Calculated mean nearest-neighbour distance and density for crystals that contain scandium

This table holds calculated mean nearest-neighbour distance and density for 8 crystals that contain scandium. The method was PET-OMAD-S+D3(BJ), and the program was UPET. The mean atomic mass column follows directly from each formula.

| crystal | mean atomic mass (u) | mean nearest-neighbour distance (Å) | density (g/cm³) |
|---|---|---|---|
| CuScO2 (R-3m) | 35.12 | 1.877 | 4.75 |
| ScAl3N4 (Pm-3m) | 22.74 | 2.078 | 4.21 |
| YSc2AlN4 (I4/mmm) | 32.73 | 2.126 | 4.88 |
| YSc2AlN4 (Cccm) | 32.73 | 2.173 | 4.88 |
| YSc2AlN4 (Cmme) | 32.73 | 2.181 | 4.87 |
| Sc3InN4 (C2/m) | 38.21 | 2.198 | 5.66 |
| ScGaP2 (P3m1) | 44.16 | 2.399 | 3.33 |
| ScGaSb2 (P3m1) | 89.55 | 2.675 | 4.93 |

At the ends of the mean nearest-neighbour distance range stand CuScO2, with 1.877 Å, and ScGaSb2, with 2.675 Å. Mean nearest-neighbour distance and mean atomic mass tend to rise together in this table. YSc2AlN4 (I4/mmm) and CuScO2 go against this tendency. The mean nearest-neighbour distance of YSc2AlN4 (I4/mmm) is 2.126 Å and that of CuScO2 is 1.877 Å, but the mean atomic mass of YSc2AlN4 (I4/mmm), 32.73 u, is lower than that of CuScO2, 35.12 u.